For 10 point defects in crystals that contain germanium I calculated the defect formation energy and maximum shift of a host atom with PBEsol, using GPAW. The results are in the table.

| crystal | crystal structure | defect | defect formation energy (eV) | max. shift of a host atom (Å) |
|---|---|---|---|---|
| Si3Ge2Sn | P3m1 | H interstitial, +1% biaxial strain in the (0001) plane, cell of 25 atoms | 1.020 | 0.45 |
| Ca2Ge2Sn | P4/mbm | Sn-on-Ca antisite, cell of 30 atoms | 2.072 | 0.05 |
| GeSn | P3m1 | Sn vacancy (next to 4 Ge), cell of 31 atoms | 1.628 | 2.24 |
| Si2Ge3C | Cm | Ge vacancy (site 2 of 6), cell of 35 atoms | 1.178 | 0.51 |
| Sr2Al2GaGe | Pmm2 | Al vacancy (next to 2 Ga and 1 Ge), cell of 23 atoms | 1.467 | 0.12 |
| Si4Ge3Sn | Pmm2 | Ge-on-Sn antisite, cell of 32 atoms | −0.299 | 0.13 |
| Si3Ge7 | R3m | Ge interstitial, cell of 31 atoms | 3.028 | 1.47 |
| GeTe | rock salt | Te vacancy, cell of 31 atoms | 2.205 | 0.04 |
| Ge3SnTe4 | Cm | Te vacancy (site 1 of 3), cell of 23 atoms | 1.870 | 3.10 |
| Ge3TeSeS | Cm | Ge interstitial, cell of 25 atoms | 2.230 | 0.50 |

In terms of maximum shift of a host atom, the Te vacancy in Ge3SnTe4 was at the top with 3.10 Å and the Te vacancy in GeTe at the bottom with 0.04 Å. Plotting the maximum shift of a host atom against the defect formation energy for these crystals gave no clear pattern.

All defects were treated as neutral, with energies referenced to exchanging atoms with the pure elements.